**Crystals of space group P-4m2: maximum zone-centre phonon frequency without LO shift and formation energy**

Below you'll find the maximum zone-centre phonon frequency without LO shift and formation energy of 7 crystals of space group P-4m2. Everything was calculated in SevenNet at the SevenNet-l3i5 level. The mean atomic mass follows directly from the chemical formula, so no calculation was needed for it.

```
crystal    max. phonon at Γ, no LO shift (cm⁻¹)  mean atomic mass (u)  formation energy (eV/atom)
NbAlO4                                      671                  30.6                      −2.512
GaAlN2                                      703                  31.2                      −0.975
GaAlP2                                      393                  39.7                      −0.535
In2O3                                       566                  55.5                      −1.241
GaAlAs2                                     333                  61.6                      −0.428
GaAlSb2                                     270                  85.1                      −0.153
Fe3Co3Pt2                                   229                  91.8                      −0.151
```

Crystals with a higher maximum zone-centre phonon frequency without LO shift mostly have a lower mean atomic mass. One exception is GaAlN2 against NbAlO4: GaAlN2 has the higher maximum zone-centre phonon frequency without LO shift (703 cm⁻¹ versus 671 cm⁻¹), but its mean atomic mass is higher, 31.2 u versus 30.6 u.